**A survey of point defects in crystals that contain chlorine: computed change in volume per atom and distance to the site's neighbours**

For 13 point defects in crystals that contain chlorine, the change in volume per atom and distance to the site's neighbours listed in the table are results of calculations carried out with VASP 6.6.1 at the rev-vdW-DF2 level.

```
crystal    crystal structure                                            defect  change in volume (%)  mean distance to neighbours (Å)
SnCl2                   Pnma                        Al-doped, cell of 24 atoms                  0.74                           2.8005
AgBiSCl2                Cmcm                        Zr-doped, cell of 30 atoms                 −1.67                           2.7075
ZrCl3               P6_3/mcm  25% Hf, +1.6% biaxial strain in the (0001) plane                 −0.56                           2.5092
TiCl3               P6_3/mcm                                          16.7% Zr                  2.22                           2.5047
BeCl2                   Ibam                                            25% Te                 14.74                           2.4370
CrCl3                    R-3                        Pt-doped, cell of 32 atoms                  0.73                           2.4249
CuBiSCl2                Cmcm                                            25% Zn                  3.11                           2.4217
MgZnCl4                P-4m2                                          12.5% Se                  2.52                           2.4124
NiCl2                   R-3m  4.17% Se, −2% biaxial strain in the (0001) plane                  0.02                           2.3754
Fe2AsCl                 P4mm                                           12.5% S                 −0.96                           2.2374
VClO                    Pmmn                                            25% Co                 −1.57                           2.2273
CrAlCl2O2               Pmm2                        Co-doped, cell of 24 atoms                 −0.63                           2.0673
NbCl3O               P-42_1m                                             25% N                  0.07                           1.9706
```

Knowing the change in volume per atom of a crystal in this set says little about its distance to the site's neighbours, since the two vary without any evident pattern. A mean distance to the site's neighbours of 2.0884 Å is found for the 3 crystals that contain oxygen, whereas the others reach an average of 2.4831 Å.